Calculated mean nearest-neighbour distance, net spin moment per atom and surface energy of films with (10-10) faces

For 10 films with (10-10) faces, we calculated mean nearest-neighbour distance, net spin moment per atom and surface energy with PBE in GPAW. The results are in the table.

```
crystal         crystal structure    film  mean nearest-neighbour distance (Å)  net moment per atom (μB)  surface energy (J/m²)
RbMnBr3(10-10)           P6_3/mmc   6.6 Å                               2.8512                     1.000                  0.069
CrTe(10-10)             NiAs type  14.3 Å                               2.8301                     1.966                  0.421
MnFeTe2(10-10)              P-3m1   7.2 Å                               2.5686                     1.263                  0.533
MnBi(10-10)             NiAs type   3.7 Å                               2.8044                     1.792                  0.585
TiCrS2(10-10)               P-3m1   8.8 Å                               2.3952                     0.928                  0.635
FeGe(10-10)                P6/mmm  14.3 Å                               2.4486                     0.784                  1.445
Fe2Si(10-10)                P-3m1  13.6 Å                               2.3739                     0.941                  2.140
CoRh(10-10)                  R-3m   3.8 Å                               2.4736                     1.437                  2.204
Fe2Ni(10-10)                P-3m1   3.5 Å                               2.3226                     2.217                  2.218
Co2Rh(10-10)            CdI2 type   4.5 Å                               2.4231                     1.524                  2.245
```

The largest net spin moment per atom is found for Fe2Ni(10-10) (2.217 μB), the smallest net spin moment per atom for FeGe(10-10) (0.784 μB). In this set, the surface energy does not follow the net spin moment per atom in any clear way. Compare TiCrS2(10-10) and Fe2Si(10-10). Their net spin moment per atom is almost the same, 0.928 μB and 0.941 μB, but the surface energy differs: 0.635 J/m² against 2.140 J/m².